Table of net spin moment per atom and density of states near the Fermi level for crystals of space group P-6m2

The following table gives the net spin moment per atom and density of states near the Fermi level of 10 crystals of space group P-6m2. The values are results of PBEsol calculations carried out in Quantum ESPRESSO. Geometries were taken from a prior relaxation with PBE.

| crystal | net moment per atom (μB) | DOS within 0.2 eV of the Fermi level (states/eV per atom) |
|---|---|---|
| MnBC | 1.18 | 0.309 |
| Cr2AsP | 1.08 | 0.674 |
| Al5Co3Ru2 | 0.17 | 0.908 |
| CoBC | 0.55 | 1.033 |
| Al5Co3Ir2 | 0.22 | 1.111 |
| FeNi3 | 1.10 | 1.209 |
| CoNiPd | 0.99 | 1.282 |
| Ru4SiGe | 0.19 | 1.406 |
| Ni3Pt | 0.62 | 2.050 |
| Ni3Pd | 0.62 | 2.101 |

Ordering the crystals by density of states near the Fermi level does not bring the net spin moment per atom into any recognisable order. Of the crystals in the table, MnBC has the largest net spin moment per atom, at 1.18 μB, and Al5Co3Ru2 the smallest, at 0.17 μB.